Computed minimum direct gaps for crystals that contain oxygen

The table lists the minimum direct gaps of 10 crystals that contain oxygen, calculated with TPSS in Quantum ESPRESSO. Crystal structures were taken from earlier r2SCAN relaxations. The mean atomic mass is not a calculated result but follows from the chemical formula.

| crystal | mean atomic mass (u) | minimum direct gap (eV) |
|---|---|---|
| TiO2 (P6_222) | 26.62 | 3.7 |
| BaSrZr2O6 (P4/mmm) | 50.34 | 3.5 |
| Ca2OF2 (Cmmm) | 26.83 | 3.7 |
| K2TaNbO6 (Fm-3m) | 44.80 | 2.0 |
| CsKNb2O6 (P4/mmm) | 45.38 | 1.6 |
| LaHO2 (P2_1/m) | 42.98 | 4.4 |
| WMoO6 (P4mm) | 46.97 | 0.3 |
| Li3VO4 (Pnma) | 16.97 | 4.1 |
| Cs6CuAgO2 (P-6m2) | 100.09 | 1.6 |
| HfTiO4 (P-4m2) | 48.39 | 2.7 |

The largest minimum direct gap in the table belongs to LaHO2 (4.4 eV), the smallest minimum direct gap to WMoO6 (0.3 eV). A higher mean atomic mass mostly goes with a smaller minimum direct gap, though not in every case. Compared with CsKNb2O6, BaSrZr2O6 has a higher mean atomic mass (50.34 u versus 45.38 u) and yet a larger minimum direct gap (3.5 eV versus 1.6 eV).